We use GPAW 26.7.0 to calculate, with PBE, the electron affinity, band gap and ionisation energy of 9 films with (010) faces. The table collects the results.

| crystal | crystal structure | film | electron affinity (eV) | band gap (eV) | ionisation energy (eV) |
|---|---|---|---|---|---|
| ZnCdHg2S4(010) | Cm | 4.1 Å | 4.1 | 1.702 | 5.83 |
| Ag2S(010) | Cmcm | 11.1 Å | 4.1 | 1.381 | 5.51 |
| Mg3ZnO4(010) | C2/m | 4.5 Å | 3.7 | 0.658 | 4.33 |
| Sn2Sb2Se5(010) | Cm | 5.9 Å | 3.6 | 1.154 | 4.79 |
| SiGe(010) | Imm2 | 11.9 Å, H-capped | 3.5 | 1.047 | 4.52 |
| SnPbTe2(010) | C2/m | 4.6 Å | 3.5 | 0.913 | 4.38 |
| TiSnPb2O6(010) | Amm2 | 16.0 Å | 3.3 | 2.054 | 5.31 |
| Si3Ge(010) | P2_1/m | 5.8 Å, H-capped | 3.1 | 2.082 | 5.16 |
| Ti2N2O(010) | Cmc2_1 | 12.1 Å | 2.7 | 1.905 | 4.64 |

The ionisation energy and the band gap mostly go up together in this table. The tendency fails for ZnCdHg2S4(010) against Si3Ge(010): the ionisation energy of ZnCdHg2S4(010) is higher (5.83 eV versus 5.16 eV), and still its band gap is smaller (1.702 eV versus 2.082 eV). We find a further counterexample in Ag2S(010) and Ti2N2O(010). The ionisation energy of Ag2S(010) is higher (5.51 eV compared with 4.64 eV), but the band gap of Ag2S(010) is smaller than that of Ti2N2O(010), at 1.381 eV against 1.905 eV.